The lattice thermal conductivity at 300 K, mean nearest-neighbour distance and maximum zone-centre phonon frequency without LO shift of crystals that contain titanium from calculation

The table lists the calculated lattice thermal conductivity at 300 K, mean nearest-neighbour distance and maximum zone-centre phonon frequency without LO shift of 12 crystals that contain titanium, obtained with PBEsol in the unnamed plane-wave code. The column of mean atomic mass comes from the formula, not from the calculations.

| crystal | structure | mean atomic mass (u) | lattice thermal conductivity at 300 K (W/(m K)) | mean nearest-neighbour distance (Å) | max. phonon at Γ, no LO shift (cm⁻¹) |
|---|---|---|---|---|---|
| HfTiO4 | Pmc2_1 | 48 | 3 | 1.89 | 972.6 |
| ZrTiO4 | Pmc2_1 | 34 | 3 | 1.89 | 965.5 |
| HfTi3O8 | C222 | 38 | 4 | 1.94 | 828.3 |
| Ba3Zr2TiO9 | P-3m1 | 52 | 5 | 2.20 | 781.8 |
| Zr2TiGeO8 | I-4 | 36 | 5 | 1.87 | 765.3 |
| Zr2HfTiO8 | Cmm2 | 45 | 6 | 2.02 | 781.6 |
| TiGeO4 | Pmc2_1 | 31 | 7 | 1.81 | 910.5 |
| TiO2 | Pbcn | 27 | 7 | 1.87 | 805.9 |
| ZrTiGe2O8 | Immm | 34 | 9 | 1.93 | 805.5 |
| MgTiN2 | R-3m | 25 | 9 | 2.10 | 680.0 |
| Ti3N2O3 | Cmcm | 27 | 10 | 1.95 | 727.4 |
| TiGe3O8 | Pmmm | 33 | 23 | 1.90 | 819.4 |

The mean lattice thermal conductivity at 300 K is 11 W/(m K) for the 4 crystals that contain germanium and 6 W/(m K) for the others. The crystals with a higher mean atomic mass mostly have a lower lattice thermal conductivity at 300 K. One exception is Zr2HfTiO8, whose mean atomic mass (45 u) is higher than that of ZrTiO4 (34 u) while its lattice thermal conductivity at 300 K (6 W/(m K)) is higher than that of ZrTiO4 (3 W/(m K)).